### Computed maximum atomic spin moment and change in volume per atom across point defects in crystals that contain niobium

The table covers 11 point defects in crystals that contain niobium. Each row gives maximum atomic spin moment and change in volume per atom as calculated with PBEsol, using VASP.

```
crystal     crystal structure                      defect  max. spin moment of an atom (μB)  change in volume (%)
NaLiNb2O6                  R3                     8.33% F                               0.4                   0.9
Li2TaNbO6                  R3  Co-doped, cell of 40 atoms                               1.9                  -0.2
LiNbO3                    R3c  Pt-doped, cell of 40 atoms                               0.3                  -0.9
K3TaNb2O9                  Cm                     5.56% N                               0.4                   0.7
ScNbPb2O6                Amm2                     16.7% N                               0.5                   1.5
Nb3VC2N2                 P3m1                      25% Cl                               1.0                   6.2
HfTi2NbO8                Cmm2   P-doped, cell of 24 atoms                               0.0                   0.9
Ti3NbO8                  Cmmm   V-doped, cell of 24 atoms                               1.7                  -0.5
Li2NbCo3O8             P6_3mc  Ni-doped, cell of 28 atoms                               0.8                   0.8
NbFeO4                  I-4m2  Mg-doped, cell of 36 atoms                               3.7                   0.1
Nb2O5                    Pbam   N-doped, cell of 28 atoms                               0.5                   5.8
```

I see no clear relation between the change in volume per atom and the maximum atomic spin moment in this table. The maximum atomic spin moment is largest for Mg-doped NbFeO4, at 3.7 μB, and smallest for P-doped HfTi2NbO8, at 0.0 μB.